## Substitution energy and maximum atomic spin moment of vanadium-doped crystals

The values in the table were obtained from r2SCAN+D3(BJ) calculations in the unnamed code and cover the substitution energy and maximum atomic spin moment of 11 vanadium-doped crystals.

| crystal | crystal structure | defect | substitution energy (eV) | max. spin moment of an atom (μB) |
|---|---|---|---|---|
| CaTiO3 | Pnma | V-doped, cell of 40 atoms | 2.30 | 0.793 |
| Ge3N4 | P31c | V-doped, cell of 28 atoms | -1.02 | 0.801 |
| HfTiO4 | I-4m2 | V-doped, cell of 30 atoms | 2.82 | 0.833 |
| GeO2 | rutile | V-doped, cell of 24 atoms | -2.25 | 0.870 |
| GeS2 | P4_2/nmc | V-doped, cell of 24 atoms | -1.20 | 0.953 |
| TiS2 | CdI2 type | V-doped, cell of 27 atoms | 1.72 | 1.010 |
| SiS2 | CdI2 type | V-doped, cell of 27 atoms | -0.40 | 1.085 |
| ZrSnS4 | P-3m1 | V-doped, cell of 24 atoms | 3.08 | 1.118 |
| GaN | zinc blende | V-doped, cell of 32 atoms | 0.14 | 1.575 |
| NbS2 | CdI2 type | V-doped, cell of 27 atoms | 0.20 | 1.746 |
| CdTe | P3_121 | V-doped, cell of 24 atoms | 0.46 | 2.743 |

The substitution energy ranged from -2.25 eV for V-doped GeO2 to 3.08 eV for V-doped ZrSnS4, so these two crystals had the lowest and the highest substitution energy in the set. The values did not reveal any clear link between the substitution energy and the maximum atomic spin moment. Averaged over the 3 crystals that contain germanium, the substitution energy was -1.49 eV. For the other crystals, the mean was 1.29 eV.

We considered neutral defects only, and their energies assumed that atoms were exchanged with the pure elements.